The band gaps in this table were calculated for 9 crystals of space group P3m1 with HSE06. The calculations were run in VASP. The calculations start from structures that had been relaxed beforehand with PBEsol. The mean atomic mass is not a result of the calculations but follows directly from the formula.

```
crystal     band gap (eV)  mean atomic mass (u)
ZrSi3O8             6.063                    25
ScAl2Ga3N6          3.915                    33
Al2Ga3InN6          2.024                    38
YSc3In4N8           1.925                    50
Hf2TiSnO8           5.413                    54
Ba2NiPtO6           2.417                    62
GaInBAs3            0.000                    70
SiPbAs2             0.000                    96
Zn2CdHgTe4          1.156                   119
```

As a rule, though with some exceptions, the crystals with the higher mean atomic masses have the smaller band gaps. Hf2TiSnO8 goes against this trend. Its mean atomic mass is higher than that of Al2Ga3InN6, 54 u against 38 u. Yet its band gap is larger, 5.413 eV against 2.024 eV. Among the 3 crystals that contain oxygen, the band gap averages 4.631 eV, while the others average 1.503 eV.